This table holds minimum direct gap, density and volume per atom of 14 crystals of three elements. None of it is measured. I calculated everything with rSCAN in VASP. I took the mean atomic mass from the formula, not from the calculations.

```
crystal   structure  mean atomic mass (u)  minimum direct gap (eV)  density (g/cm³)  volume per atom (Å³)
InAgO2         R-3m                  63.7                    1.500             7.16                  14.8
ScNbO4        P-4m2                  33.6                    2.562             5.30                  10.5
Ag2PdO2        Immm                  70.8                    1.111             8.66                  13.6
RbBiS2         R-3m                  89.6                    2.059             5.17                  28.8
Pb2SeS         R-3m                 131.4                    0.644             7.85                  27.8
SiGeO4          I-4                  27.5                    5.484             2.97                  15.4
Al5As2P3      I-4m2                  37.8                    1.878             2.94                  21.4
SrGa2Se4       Cccm                  77.6                    2.293             4.74                  27.2
SiSnC2        P-4m2                  42.7                    2.363             5.49                  12.9
CdSnO3          R-3                  55.8                    1.863             7.10                  13.1
TaNbO5         Cmcm                  50.6                    1.729             4.47                  18.8
ZrSiO4     I4_1/amd                  30.6                    5.456             4.65                  10.9
HfSiC2          R3m                  57.6                    1.586             7.33                  13.1
Si2CO6         C222                  18.2                    6.812             2.64                  11.5
```

Of all entries, RbBiS2 has the largest volume per atom (28.8 Å³) and ScNbO4 the smallest (10.5 Å³). Crystals with a larger volume per atom mostly have a higher mean atomic mass too. Compare SiGeO4 and SiSnC2. The volume per atom of SiGeO4 is larger (15.4 Å³ against 12.9 Å³), but its mean atomic mass, 27.5 u, is lower than that of SiSnC2, 42.7 u. The tendency fails likewise for Al5As2P3 and Ag2PdO2. Of the two, Al5As2P3 has the larger volume per atom (21.4 Å³ versus 13.6 Å³), but its mean atomic mass is lower, at 37.8 u versus 70.8 u. 8 crystals contain oxygen. Their volume per atom averages 13.6 Å³, against 21.9 Å³ for the remaining ones.